What follows is a table of 11 crystals that contain zinc. The effective hole mass and minimum direct gap in it were calculated at the PBEsol+D3(BJ) level with SIESTA 5.4.2. Only the mean atomic mass is not a result of the calculations, since it is just the formula weight divided by the number of atoms.

```json
[
  {"crystal": "ZnCd4Se5", "structure": "I-4m2", "hole mass (mₑ)": 0.2, "mean atomic mass (u)": 90.99, "minimum direct gap (eV)": 0.8},
  {"crystal": "ZnHgS2", "structure": "Cm", "hole mass (mₑ)": 0.3, "mean atomic mass (u)": 82.52, "minimum direct gap (eV)": 0.7},
  {"crystal": "Zn2CdHgS4", "structure": "P3m1", "hole mass (mₑ)": 0.5, "mean atomic mass (u)": 71.50, "minimum direct gap (eV)": 0.8},
  {"crystal": "Mg2ZnCdSe4", "structure": "P3m1", "hole mass (mₑ)": 0.4, "mean atomic mass (u)": 67.79, "minimum direct gap (eV)": 1.5},
  {"crystal": "Zn7Se3S4", "structure": "R3m", "hole mass (mₑ)": 0.4, "mean atomic mass (u)": 58.77, "minimum direct gap (eV)": 1.7},
  {"crystal": "Zn5Se2S3", "structure": "R3m", "hole mass (mₑ)": 0.4, "mean atomic mass (u)": 58.10, "minimum direct gap (eV)": 1.8},
  {"crystal": "Zn6Cd2SeS7", "structure": "Cm", "hole mass (mₑ)": 0.5, "mean atomic mass (u)": 57.53, "minimum direct gap (eV)": 1.7},
  {"crystal": "NaZnHBr2", "structure": "Pmmm", "hole mass (mₑ)": 0.8, "mean atomic mass (u)": 49.84, "minimum direct gap (eV)": 2.4},
  {"crystal": "ZnSnO3", "structure": "R32", "hole mass (mₑ)": 1.6, "mean atomic mass (u)": 46.42, "minimum direct gap (eV)": 1.2},
  {"crystal": "Mg4ZnO5", "structure": "Immm", "hole mass (mₑ)": 2.1, "mean atomic mass (u)": 24.26, "minimum direct gap (eV)": 3.7},
  {"crystal": "Mg5ZnO6", "structure": "Cmmm", "hole mass (mₑ)": 0.8, "mean atomic mass (u)": 23.57, "minimum direct gap (eV)": 3.9}
]
```

The minimum direct gap ranges from 0.7 eV for ZnHgS2 up to 3.9 eV for Mg5ZnO6. As a rough rule, crystals with a larger minimum direct gap here tend to have a lower mean atomic mass, though not in every case. Zn5Se2S3 and ZnSnO3 go against the trend. The minimum direct gap is larger for Zn5Se2S3 (1.8 eV versus 1.2 eV), but the mean atomic mass of Zn5Se2S3 (58.10 u) is higher than that of ZnSnO3 (46.42 u).